### Crystals that contain zinc: volume per atom and effective electron mass

We look at 8 crystals that contain zinc. Their volume per atom and effective electron mass were calculated with r2SCAN. The code was GPAW 26.7.0.

| crystal | structure | volume per atom (Å³) | electron mass (mₑ) |
|---|---|---|---|
| TiZnCu2Se4 | I-42m | 22.0 | 1.18 |
| ZnSiAsP | Cc | 20.1 | 0.35 |
| Zn4TeSe3 | P-43m | 24.0 | 0.13 |
| MgZnSe2 | R-3m | 19.7 | 0.24 |
| ZnHgS2 | Cm | 22.6 | 0.12 |
| ZnHgS2 | P3m1 | 22.6 | 0.11 |
| Ca2ZnH6 | I4/mmm | 10.0 | 0.47 |
| ZnTe | P3m1 | 28.3 | 0.12 |

Crystals with a larger volume per atom mostly have a smaller effective electron mass. The tendency does not hold for TiZnCu2Se4 and MgZnSe2. The volume per atom is 22.0 Å³ for TiZnCu2Se4 and 19.7 Å³ for MgZnSe2. The effective electron mass is 1.18 mₑ for TiZnCu2Se4 and 0.24 mₑ for MgZnSe2, so larger for TiZnCu2Se4. The largest effective electron mass in the table belongs to TiZnCu2Se4. The smallest belongs to ZnHgS2 (P3m1).